**Maximum zone-centre phonon frequency without LO shift and Young's modulus for a set of crystals of space group Amm2 that contain tin**

For 8 crystals of space group Amm2 that contain tin, the maximum zone-centre phonon frequency without LO shift and Young's modulus below were calculated with MACE-MPA-0 in MACE.

| crystal | max. phonon at Γ, no LO shift (cm⁻¹) | Young's modulus (GPa) |
|---|---|---|
| In5Au3Sn3Sb | 128 | 18.27 |
| Ni3Ag3Sn2 | 186 | 75.00 |
| Ni2AuSn | 193 | 80.95 |
| Ni3Cu3Sn2 | 217 | 131.04 |
| Mn5NiGeSn | 234 | 128.56 |
| CaMg5GeSnO2 | 351 | 102.89 |
| GeSn4C3 | 502 | 104.75 |
| Ba3ZrHfSnO9 | 710 | 218.55 |

At 710 cm⁻¹, the maximum zone-centre phonon frequency without LO shift of Ba3ZrHfSnO9 is the highest. At 128 cm⁻¹, that of In5Au3Sn3Sb is the lowest. Where the maximum zone-centre phonon frequency without LO shift is higher, the Young's modulus tends to be higher as well.

An exception: CaMg5GeSnO2 has a higher maximum zone-centre phonon frequency without LO shift than Ni3Cu3Sn2 (351 cm⁻¹ against 217 cm⁻¹), and still its Young's modulus of 102.89 GPa is lower than that of Ni3Cu3Sn2, 131.04 GPa. For the 4 crystals that contain nickel, the mean maximum zone-centre phonon frequency without LO shift is 208 cm⁻¹. For the rest it is 423 cm⁻¹.